Calculated density, volume per atom, minimum direct gap and lattice parameter c of crystals of space group R3m that contain fluorine

The table below listed the density, volume per atom, minimum direct gap and lattice parameter c of 7 crystals of space group R3m that contain fluorine, all calculated with PBE in CP2K 2026.2.

```
crystal       density (g/cm³)  volume per atom (Å³)  minimum direct gap (eV)   c (Å)
Cs2GaTlI3F3             4.366                37.183                      1.1  18.832
Cs2GaTlBr3F3            4.633                29.983                      1.3  18.769
Cs2GaTlCl3F3            4.303                27.142                      1.6  18.097
LiCuBrF                 3.827                18.375                      0.6  18.471
BaSnO2F2                5.702                15.824                      1.8  20.259
BaZrO2F2                5.381                15.355                      4.1  20.536
BaHfO2F2                7.122                14.993                      4.6  20.470
```

Crystals with a larger lattice parameter c mostly had a higher density as well, though the tendency was not strict. For Cs2GaTlI3F3 compared with Cs2GaTlBr3F3, the tendency was reversed. The lattice parameter c was 18.832 Å against 18.769 Å, while the density was 4.366 g/cm³ against 4.633 g/cm³, so Cs2GaTlI3F3 had the larger lattice parameter c and still the lower density.

It should be kept in mind that calculations like these do not show whether all of these crystals can be made. Some exist only on paper.